The table lists the band gaps of 10 crystals that contain germanium, calculated with LDA in ABINIT 10.8.3. All calculations were performed on structures relaxed with PBEsol. Mean atomic masses were determined from the formulae and are not outputs of the calculations.

```
crystal,band gap (eV),mean atomic mass (u)
Li4Ti2SiGeO10 (P-4m2),3.4,21.34
HfGeO4 (Cmmm),1.5,52.52
Si3GeO8 (Pmmm),3.9,23.74
GeO2 (P6_322),3.2,34.88
HfGeO4 (P2_12_12),3.0,52.52
HfGeO4 (Pmmn),1.1,52.52
GeSe (R3m),0.3,75.80
W3GeO8 (Immm),0.0,62.68
WGeO4 (I4_1md),0.0,53.41
Si2GeO6 (C222),4.5,24.98
```

- A higher mean atomic mass mostly goes with a smaller band gap.
- An exception is seen for Si2GeO6 and Li4Ti2SiGeO10: Si2GeO6 has the higher mean atomic mass of the two (24.98 u against 21.34 u), yet its band gap is larger (4.5 eV against 3.4 eV).
- A mean band gap of 3.9 eV is obtained for the 3 crystals that contain silicon, compared with 1.3 eV for the rest.